Densities of states near the Fermi level of crystals that contain titanium

Calculations with LDA in FLEUR give the densities of states near the Fermi level of the 9 crystals that contain titanium listed here. The calculations start from structures that had already been relaxed with rev-vdW-DF2. Unlike the other columns, the mean atomic mass is not calculated but taken from the formula of each crystal.

```json
[
  {"crystal": "ZrTiCl6", "structure": "P-31m", "DOS within 0.2 eV of the Fermi level (states/eV per atom)": 0.55, "mean atomic mass (u)": 44.0},
  {"crystal": "Ti2MoSe4S2", "structure": "P3m1", "DOS within 0.2 eV of the Fermi level (states/eV per atom)": 0.32, "mean atomic mass (u)": 63.5},
  {"crystal": "TiNb2Se6", "structure": "R-3", "DOS within 0.2 eV of the Fermi level (states/eV per atom)": 0.56, "mean atomic mass (u)": 78.6},
  {"crystal": "TiSn2Se6", "structure": "R-3", "DOS within 0.2 eV of the Fermi level (states/eV per atom)": 0.50, "mean atomic mass (u)": 84.3},
  {"crystal": "TiTeSe", "structure": "P-6m2", "DOS within 0.2 eV of the Fermi level (states/eV per atom)": 0.61, "mean atomic mass (u)": 84.8},
  {"crystal": "TiReSe4", "structure": "P-6m2", "DOS within 0.2 eV of the Fermi level (states/eV per atom)": 0.71, "mean atomic mass (u)": 91.7},
  {"crystal": "Ti2Ge2Te5", "structure": "P-3m1", "DOS within 0.2 eV of the Fermi level (states/eV per atom)": 0.74, "mean atomic mass (u)": 97.7},
  {"crystal": "TiPtTe4", "structure": "P2/m", "DOS within 0.2 eV of the Fermi level (states/eV per atom)": 0.63, "mean atomic mass (u)": 125.6},
  {"crystal": "TiPbTe3", "structure": "R3m", "DOS within 0.2 eV of the Fermi level (states/eV per atom)": 0.56, "mean atomic mass (u)": 127.6}
]
```

On the whole, the density of states near the Fermi level and the mean atomic mass rise together: where the density of states near the Fermi level is higher, the mean atomic mass is mostly higher too. One counterexample is TiReSe4, whose density of states near the Fermi level of 0.71 states/eV per atom is higher than that of TiPbTe3 (0.56 states/eV per atom), although its mean atomic mass, 91.7 u, is lower than the 127.6 u of TiPbTe3.